Crystals with the antifluorite structure compared by volumes per atom

For this exercise we calculated the volumes per atom of 12 crystals with the antifluorite structure with PBE, using VASP 6.6.1, and collected the results in the table. The mean atomic mass in the table is not a result of the calculations. It follows from the formula alone.

| crystal | volume per atom (Å³) | mean atomic mass (u) |
|---|---|---|
| Cs2Ba | 124.5 | 134.4 |
| K2Pt | 37.7 | 91.1 |
| Hg2Si | 23.8 | 143.1 |
| Ag2Sn | 23.4 | 111.5 |
| Cd2Mo | 23.1 | 106.9 |
| Sc2Ru | 21.4 | 63.7 |
| Ti2Os | 18.4 | 95.3 |
| Pt2S | 16.8 | 140.7 |
| Be2Ge | 12.9 | 30.2 |
| Be2Si | 12.3 | 15.4 |
| Rh2H | 11.4 | 68.9 |
| Be2C | 6.8 | 10.0 |

Of the crystals in the table, Cs2Ba has the largest volume per atom, 124.5 Å³, and Be2C has the smallest, 6.8 Å³. Crystals with a higher mean atomic mass mostly have a larger volume per atom as well, although this is a tendency rather than a strict rule. The tendency does not hold for Pt2S and K2Pt. The mean atomic mass of Pt2S is higher, 140.7 u against 91.1 u, but its volume per atom, 16.8 Å³, is smaller than that of K2Pt, 37.7 Å³.